The table lists the distance to the site's neighbours and substitution energy of 7 gold-doped crystals, as calculated with r2SCAN in VASP 6.6.1.

```json
[
  {"crystal": "Al3NiCu", "crystal structure": "P-3m1", "defect": "Au-doped, cell of 30 atoms", "mean distance to neighbours (Å)": 2.6646, "substitution energy (eV)": -0.2},
  {"crystal": "ZnCu2SiSe4", "crystal structure": "I-4", "defect": "Au-doped, cell of 32 atoms", "mean distance to neighbours (Å)": 2.5531, "substitution energy (eV)": 1.9},
  {"crystal": "Al4CuPt3", "crystal structure": "R3", "defect": "Au-doped, cell of 32 atoms", "mean distance to neighbours (Å)": 2.6534, "substitution energy (eV)": -0.1},
  {"crystal": "ZrAg", "crystal structure": "P4/nmm", "defect": "Au-doped, cell of 32 atoms", "mean distance to neighbours (Å)": 3.1286, "substitution energy (eV)": -1.0},
  {"crystal": "InCu2Ag3", "crystal structure": "P-6m2", "defect": "Au-doped, cell of 24 atoms", "mean distance to neighbours (Å)": 2.9184, "substitution energy (eV)": -0.3},
  {"crystal": "LiPd2Sn", "crystal structure": "Heusler", "defect": "Au-doped, cell of 32 atoms", "mean distance to neighbours (Å)": 2.7506, "substitution energy (eV)": 1.1},
  {"crystal": "BeTeO4", "crystal structure": "I-4", "defect": "Au-doped, cell of 30 atoms", "mean distance to neighbours (Å)": 2.1130, "substitution energy (eV)": 7.3}
]
```

Values of substitution energy extend from −1.0 eV, calculated for Au-doped ZrAg, up to 7.3 eV, calculated for Au-doped BeTeO4. In most cases, the substitution energy is lower where the distance to the site's neighbours is larger. One departure is seen for Au-doped LiPd2Sn, whose distance to the site's neighbours of 2.7506 Å is larger than the 2.6646 Å of Au-doped Al3NiCu, while its substitution energy of 1.1 eV is higher than the −0.2 eV of Au-doped Al3NiCu.